### Crystals of four elements: formation energy and mean nearest-neighbour distance

r2SCAN calculations in VASP gave the formation energy and mean nearest-neighbour distance listed here for 9 crystals of four elements. The mean atomic mass follows from the formula alone and was not calculated.

```
crystal      structure  formation energy (eV/atom)  mean nearest-neighbour distance (Å)  mean atomic mass (u)
AlGa4Sb2As3        R3m                      −0.337                                 2.50                    77
NaGaTeSe          P4mm                      −0.392                                 2.99                    75
Al2In5Sb2N5        R3m                      −0.161                                 2.14                    67
Nb2Mo2SeS5          Pm                      −1.011                                 2.43                    62
ZrHfSn2O6       P4/mmm                      −2.577                                 2.23                    60
Si4Ge5Sn3C4         Cm                       0.244                                 2.13                    55
LiHf2AlO6         Pmm2                      −3.181                                 1.96                    49
CsKNb2O6        P4/mmm                      −2.662                                 2.19                    45
BaSrTi2O6         P4mm                      −3.438                                 2.09                    42
```

In most cases, a crystal with a higher mean atomic mass also has a larger mean nearest-neighbour distance. Al2In5Sb2N5 goes against this: its mean atomic mass is higher than that of ZrHfSn2O6 (67 u against 60 u), yet its mean nearest-neighbour distance is smaller (2.14 Å against 2.23 Å). Si4Ge5Sn3C4 and CsKNb2O6 are another exception: Si4Ge5Sn3C4 has the higher mean atomic mass (55 u against 45 u), but its mean nearest-neighbour distance is smaller (2.13 Å against 2.19 Å). NaGaTeSe has the largest mean nearest-neighbour distance in the table, 2.99 Å, and LiHf2AlO6 the smallest mean nearest-neighbour distance, 1.96 Å.

Whether every one of these crystals can actually be made is not settled by such calculations. Some exist only on paper.